Here we compare 9 crystals that contain bismuth. For each, the table gives the volume per atom and density. These were calculated with PBE, using VASP 6.6.1.

```
crystal,volume per atom (Å³),density (g/cm³)
Bi2Te2O3 (P4/mmm),28.7,5.97
Bi2Se3 (I4/mmm),31.1,7.00
BiTe4 (I4/mmm),35.3,6.77
InBiO (P4/nmm),21.6,8.71
SnBi3O (P4mm),40.6,6.22
Os2Bi (P4/nmm),19.1,17.05
GaBBi2 (P-4m2),27.0,7.65
BiH2 (P6/mmm),25.8,4.52
RuBi (CsCl type),19.7,13.05
```

A larger volume per atom usually means a lower density in this table. The link is a tendency, not an exact one. An exception appears with Bi2Se3 and BiH2. Of the two, Bi2Se3 has the larger volume per atom: 31.1 Å³ versus 25.8 Å³. Its density, however, is higher: 7.00 g/cm³ versus 4.52 g/cm³. Why is Bi2Se3 denser than BiH2? Not because its atoms are packed closer, since they are not. The cause is mass: 130.97 u on average for Bi2Se3, 70.33 u for BiH2. Density divides mean atomic mass by volume per atom. The larger mass wins. BiTe4 and Bi2Te2O3 give another counterexample. Here BiTe4 has a larger volume per atom than Bi2Te2O3, at 35.3 Å³ versus 28.7 Å³. But the density of BiTe4 is higher, at 6.77 g/cm³ versus 5.97 g/cm³. Density is mean atomic mass divided by volume per atom. BiTe4 has the larger volume per atom. But its mean atomic mass is 143.88 u, compared with 103.02 u for Bi2Te2O3. That heavier mass makes BiTe4 the denser crystal.